Table of mean nearest-neighbour distance and elastic constant C12 for crystals of space group P-3m1 that contain tellurium

The following data cover 12 crystals of space group P-3m1 that contain tellurium. For each, the table gives the mean nearest-neighbour distance and elastic constant C12, calculated with SevenNet-0 in SevenNet 0.13.0.

\begin{tabular}{lrr}
\hline
crystal & mean nearest-neighbour distance (Å) & C12 (GPa) \\
\hline
Hf2TeN2 & 2.33 & 132.41 \\
Nb4BTe2C & 2.44 & 123.93 \\
PdPtTe2 & 2.81 & 100.47 \\
Pd3PtTe4 & 2.78 & 98.61 \\
ZnNiTe2 & 2.68 & 82.95 \\
FeNiTe2 & 2.62 & 74.68 \\
ZnSn2Te3 & 3.06 & 50.20 \\
ZnPb2Te3 & 3.10 & 49.75 \\
Ce2TeS2 & 2.90 & 48.03 \\
Ba2TiNbTe6 & 3.01 & 32.66 \\
Mn3CdTe4 & 2.89 & 26.83 \\
Sn3TeSe2 & 3.06 & 21.05 \\
\hline
\end{tabular}

Broadly, the elastic constant C12 moves against the mean nearest-neighbour distance: a larger mean nearest-neighbour distance mostly goes with a lower elastic constant C12. One exception is ZnSn2Te3. Its mean nearest-neighbour distance is larger than that of Mn3CdTe4 (3.06 Å against 2.89 Å), yet its elastic constant C12 is higher (50.20 GPa against 26.83 GPa). Of the crystals listed, Hf2TeN2 has the highest elastic constant C12, at 132.41 GPa, and Sn3TeSe2 has the lowest elastic constant C12, at 21.05 GPa.